Maximum atomic spin moment and distance to the site's neighbours calculated for point defects in crystals that contain cobalt

We calculated the maximum atomic spin moment and distance to the site's neighbours of 10 point defects in crystals that contain cobalt with PBEsol, using the unnamed plane-wave code, and collect the results in the table below.

| crystal | crystal structure | defect | max. spin moment of an atom (μB) | mean distance to neighbours (Å) |
|---|---|---|---|---|
| CoPdO2 | R-3m | Fe-doped, cell of 28 atoms | 2.883 | 1.885 |
| Co | hcp | Sb-doped, cell of 36 atoms | 1.674 | 2.547 |
| Co3Ag3Sb2 | P4mm | 25% Sn | 1.587 | 2.890 |
| Ba2CoO4 | Pnma | Pt-doped, cell of 28 atoms | 2.733 | 1.927 |
| CoRh | Amm2 | Fe-doped, −1.2% biaxial strain in the (10-10) plane, cell of 32 atoms | 2.679 | 2.589 |
| Co4Cu3 | P3m1 | 16.7% Ni | 1.661 | 2.471 |
| Co2AuSn | Pmmm | 12.5% In, +1% biaxial strain in the (100) plane | 0.562 | 2.746 |
| Co3NiB2 | Cmmm | 5.56% Pt | 0.980 | 2.507 |
| MnFe2Co4Ni5 | Pmmm | 12.5% Cu | 2.709 | 2.479 |
| AlFeCo2 | Heusler | Ga-doped, cell of 32 atoms | 2.747 | 2.440 |

For the majority of entries, a crystal whose distance to the site's neighbours is larger than that of another has a smaller maximum atomic spin moment. For Fe-doped CoRh and Co4Cu3 with 16.7% Ni the trend is reversed: Fe-doped CoRh has the larger distance to the site's neighbours of the two (2.589 Å against 2.471 Å), while its maximum atomic spin moment is larger (2.679 μB against 1.661 μB). The largest maximum atomic spin moment in the table belongs to Fe-doped CoPdO2 (2.883 μB) and the smallest maximum atomic spin moment to Co2AuSn with 12.5% In (0.562 μB).